### Table of density of states near the Fermi level and Fermi velocity for crystals that contain germanium

For 11 crystals that contain germanium I have put together the density of states near the Fermi level and Fermi velocity below. None of these numbers are measured. They come from optB86b-vdW calculations run in VASP 6.6.1. The crystal structures themselves had been relaxed beforehand with a different method, PBE.

| crystal | structure | DOS within 0.2 eV of the Fermi level (states/eV per atom) | mean Fermi velocity (×10⁵ m/s) |
|---|---|---|---|
| GeSn | Fmmm | 0.381 | 9.027 |
| VFeIrGe | F-43m | 0.808 | 1.884 |
| WSiGe | I4mm | 0.168 | 4.789 |
| ZnGeAsP | R3m | 0.234 | 4.252 |
| CaSiGe | R3m | 0.189 | 4.309 |
| TiTaSiGe | Cm | 0.492 | 4.466 |
| VGeSnC | Pmm2 | 0.643 | 3.652 |
| VFeCoGe | F-43m | 0.521 | 1.848 |
| SiGe2Pb | P3m1 | 0.227 | 4.367 |
| VFeNiGe | F-43m | 1.132 | 1.783 |
| GeSn | P-3m1 | 0.243 | 4.142 |

As a rough guide, the crystals whose Fermi velocity is higher are mostly the ones whose density of states near the Fermi level is lower. Compare GeSn (Fmmm) with CaSiGe: the Fermi velocity is 9.027 ×10⁵ m/s for GeSn (Fmmm) and 4.309 ×10⁵ m/s for CaSiGe, so GeSn (Fmmm) has the higher Fermi velocity. Even so, its density of states near the Fermi level of 0.381 states/eV per atom is higher than the 0.189 states/eV per atom of CaSiGe. Of the crystals in the table, VFeNiGe has the highest density of states near the Fermi level (1.132 states/eV per atom) and WSiGe the lowest density of states near the Fermi level (0.168 states/eV per atom). If you separate out the 4 crystals that contain vanadium, their mean density of states near the Fermi level is 0.776 states/eV per atom, compared with 0.276 states/eV per atom for the rest.

One caution: a calculation of this kind does not show that a crystal can be made. Some of the ones here exist only on paper.